In this experiment the density of states near the Fermi level and work function of 8 films with (11-20) faces were computed with PBE, and VASP was used for all runs. The table collects the results. Before these calculations, the crystal structures had been relaxed with PBEsol.

| crystal | crystal structure | film | DOS within 0.2 eV of the Fermi level (states/eV per atom) | work function (eV) |
|---|---|---|---|---|
| Y(11-20) | hcp | 9.0 Å | 1.962 | 3.0 |
| SnTeSe(11-20) | P3m1 | 10.3 Å | 0.446 | 4.8 |
| TaNbN2(11-20) | P-6m2 | 8.8 Å | 0.488 | 4.3 |
| Al3NiCu(11-20) | P3m1 | 8.1 Å | 0.328 | 4.6 |
| Ta2AsP(11-20) | P-6m2 | 10.0 Å | 0.549 | 4.2 |
| VAl(11-20) | WC type | 6.8 Å | 1.068 | 4.0 |
| Al2NiAg(11-20) | R-3m | 7.0 Å | 0.611 | 4.4 |
| Ge3C(11-20) | R3m | 5.4 Å | 0.437 | 4.6 |

As a rule, where the work function is larger, the density of states near the Fermi level is lower. The tendency does not hold for SnTeSe(11-20) compared with Al3NiCu(11-20). With 4.8 eV its work function is larger than the 4.6 eV of Al3NiCu(11-20), while its density of states near the Fermi level of 0.446 states/eV per atom is higher than 0.328 states/eV per atom.